# A table of volume per atom and minimum direct gap for crystals that contain tin

The table below collects the volume per atom and minimum direct gap for 15 crystals that contain tin, computed with PBEsol in GPAW 26.7.0. One column doesn't come from the calculations at all. The mean atomic mass follows directly from each formula.

<table>
<tr><th>crystal</th><th>volume per atom (Å³)</th><th>minimum direct gap (eV)</th><th>mean atomic mass (u)</th></tr>
<tr><td>SnO2 (P2_13)</td><td>21.4</td><td>2.208</td><td>50.24</td></tr>
<tr><td>GeSnO4 (I4_1/a)</td><td>10.4</td><td>1.248</td><td>42.56</td></tr>
<tr><td>CdSnSe2 (R3m)</td><td>32.0</td><td>1.165</td><td>97.27</td></tr>
<tr><td>ZrTiSn2O6 (Pmm2)</td><td>13.5</td><td>1.454</td><td>47.25</td></tr>
<tr><td>TiSi2SnO8 (P-4m2)</td><td>21.6</td><td>3.633</td><td>29.23</td></tr>
<tr><td>Si3Ge4Sn (I-42m)</td><td>23.0</td><td>0.507</td><td>61.69</td></tr>
<tr><td>SnF2 (P4_12_12)</td><td>17.5</td><td>3.642</td><td>52.24</td></tr>
<tr><td>Ba2TiSnO6 (P4mm)</td><td>13.4</td><td>3.095</td><td>53.72</td></tr>
<tr><td>CaHf2SnO6 (P4/mmm)</td><td>13.7</td><td>2.771</td><td>61.18</td></tr>
<tr><td>SrHfTiSnO6 (F-43m)</td><td>12.8</td><td>2.567</td><td>52.87</td></tr>
<tr><td>Si2Sn (I-4m2)</td><td>24.4</td><td>0.255</td><td>58.29</td></tr>
<tr><td>Cs2SnSe3 (C2/m)</td><td>39.3</td><td>1.744</td><td>103.57</td></tr>
<tr><td>SnSe2 (I-42d)</td><td>29.9</td><td>0.970</td><td>92.22</td></tr>
<tr><td>Cs4SnS4 (P-43m)</td><td>36.9</td><td>2.315</td><td>86.51</td></tr>
<tr><td>Tl2SnPbF6 (P4/mmm)</td><td>20.6</td><td>0.658</td><td>84.87</td></tr>
</table>

Most of the time, the crystal with the larger volume per atom is also the one with the higher mean atomic mass. Not every pair fits. With 21.6 Å³, TiSi2SnO8 has a larger volume per atom than Ba2TiSnO6 (13.4 Å³), and still its mean atomic mass of 29.23 u is lower than that of Ba2TiSnO6, 53.72 u. If you put SnO2 next to CaHf2SnO6, you see the tendency fail again. The volume per atom of SnO2 is larger (21.4 Å³ against 13.7 Å³), but its mean atomic mass (50.24 u) is lower than that of CaHf2SnO6 (61.18 u).